Calculated mean nearest-neighbour distance, ionisation energy, effective electron mass and layer spacing of sheets that contain molybdenum

Each row holds one of 7 sheets that contain molybdenum. The columns give the mean nearest-neighbour distance, ionisation energy, effective electron mass and layer spacing, calculated with rev-vdW-DF2 in VASP 6.6.1.

| crystal | form | mean nearest-neighbour distance (Å) | ionisation energy (eV) | electron mass (mₑ) | layer spacing (Å) |
|---|---|---|---|---|---|
| Hg2MoO4 | 2 layers | 1.92 | 7.09 | 0.48 | 5.933 |
| WMoTe2S2 | 2 layers | 2.51 | 5.20 | 0.51 | 6.890 |
| MoTe2 | 4 layers | 2.73 | 5.01 | 0.51 | 7.016 |
| WMoTeSe3 | 2 layers | 2.57 | 4.79 | 0.53 | 6.549 |
| MoSe2 | 3 layers | 2.54 | 5.27 | 0.62 | 6.521 |
| MoS2 | 5 layers | 2.41 | 5.56 | 0.66 | 6.217 |
| WMoSe3S | 2 layers | 2.48 | 5.10 | 0.81 | 6.471 |

In most cases, the crystal with the larger layer spacing also has the larger mean nearest-neighbour distance. Some pairs break this pattern. Against the trend, the mean nearest-neighbour distance of WMoTe2S2 is smaller than that of WMoTeSe3, at 2.51 Å against 2.57 Å. This holds although the layer spacing of WMoTe2S2 is larger, at 6.890 Å against 6.549 Å. The largest mean nearest-neighbour distance in the table belongs to MoTe2, at 2.73 Å. The smallest belongs to Hg2MoO4, at 1.92 Å.